Each row is one of 6 point defects in crystals that contain phosphorus. The columns give the maximum gap near the Fermi level and distance to the site's neighbours. These were calculated in SIESTA with AM05.

```
crystal     crystal structure                                                              defect  max. gap near the Fermi level (eV)  mean distance to neighbours (Å)
Al3Ga2P5                  R3m                                                            16.7% Si                               1.276                           2.2870
Li2ZnCdP2                 R3m  Al-doped, +2% biaxial strain in the (0001) plane, cell of 24 atoms                               1.008                           2.4899
Li4Zn4As3P              P-43m                                          Cu-doped, cell of 24 atoms                               0.857                           2.4944
Ga2AsP                    R3m                                                            12.5% Si                               0.849                           2.3857
SrZn2P2                 P-3m1                                          Cu-doped, cell of 30 atoms                               0.760                           2.4217
AgPTeS                     Cc                                                            12.5% As                               0.215                           2.3735
```

The maximum gap near the Fermi level varies without a clear pattern as the distance to the site's neighbours changes. The maximum gap near the Fermi level is largest for Al3Ga2P5 with 16.7% Si (1.276 eV) and smallest for AgPTeS with 12.5% As (0.215 eV).